The table below gives the change in volume per atom and distance to the site's neighbours of 19 point defects in crystals that contain titanium. All values come from LDA calculations carried out in VASP 6.6.1.

\begin{tabular}{lrrrr}
\hline
crystal & crystal structure & defect & change in volume (\%) & mean distance to neighbours (Å) \\
\hline
Ti3Au & Pm-3n & 25\% Ni & -2.479 & 2.72 \\
YTi2Ga4 & I4/mmm & 25\% Si & -2.047 & 2.70 \\
HfTiN2 & P4/mmm & 12.5\% W & -0.999 & 2.16 \\
TiAl3Mo3 & R3 & V-doped, cell of 35 atoms & -0.555 & 2.69 \\
TiNbAl2Ru4 & R-3m & 12.5\% Zn & -0.092 & 2.63 \\
ZrTi3O8 & Pm & 12.5\% F & 0.260 & 1.92 \\
TiTaAl6 & Cmmm & Sn-doped, +1.5\% biaxial strain in the (001) plane, cell of 32 atoms & 0.644 & 2.86 \\
TiAu4 & I4/m & 25\% Ta & 0.668 & 2.84 \\
BaTiO3 & Amm2 & Cs-doped, +1\% biaxial strain in the (001) plane, cell of 30 atoms & 0.717 & 2.88 \\
Ti3V2Si3 & P6\_3/mcm & Mo-doped, cell of 32 atoms & 0.795 & 2.54 \\
TiCo2 & cubic Laves & 12.5\% Sc & 1.071 & 2.76 \\
Ti3CN2 & P2\_1/m & 12.5\% B & 1.385 & 2.14 \\
TiNbSi4 & F222 & 25\% Zn & 2.636 & 2.84 \\
HfTiO4 & P-42\_1m & Zr-doped, cell of 24 atoms & 2.734 & 2.07 \\
Ti4CN3 & Pmmm & 8.33\% Cl & 3.763 & 2.32 \\
ZrTiPb2O6 & P4mm & Bi-doped, cell of 40 atoms & 4.184 & 2.17 \\
TiVO4 & Pmn2\_1 & 6.25\% Cl & 4.936 & 2.33 \\
TiTaW2 & P2/m & 25\% Bi & 6.036 & 2.99 \\
ZrTi2Pb3O9 & Pmm2 & Cl-doped, cell of 30 atoms & 8.259 & 2.50 \\
\hline
\end{tabular}

TiTaW2 with 25% Bi shows the largest distance to the site's neighbours in the table (2.99 Å), while ZrTi3O8 with 12.5% F shows the smallest (1.92 Å). In this table the distance to the site's neighbours and the change in volume per atom show no clear relation.